The lattice parameter a and density of selected crystals with the diamond structure, as calculated

This data set lists the lattice parameter a and density of 21 crystals with the diamond structure, all calculated with r2SCAN in VASP 6.6.1.

| crystal | a (Å) | density (g/cm³) |
|---|---|---|
| C | 3.562 | 3.54 |
| B | 4.053 | 2.16 |
| Be | 4.935 | 1.00 |
| Ni | 5.013 | 6.19 |
| Cr | 5.067 | 5.32 |
| Cu | 5.257 | 5.81 |
| Ga | 5.766 | 4.83 |
| W | 5.804 | 12.49 |
| Ta | 6.035 | 10.93 |
| As | 6.067 | 4.43 |
| Au | 6.087 | 11.60 |
| Ag | 6.120 | 6.25 |
| Zr | 6.196 | 5.09 |
| Se | 6.287 | 4.22 |
| Cl | 6.411 | 1.79 |
| Hg | 6.782 | 8.54 |
| Sb | 6.928 | 4.86 |
| Br | 6.963 | 3.15 |
| Te | 7.158 | 4.62 |
| Bi | 7.235 | 7.33 |
| Ba | 7.690 | 4.01 |

The densities do not follow the lattice parameters a in any clear way across this set. The lattice parameter a is largest for Ba, with 7.690 Å, and smallest for C, with 3.562 Å.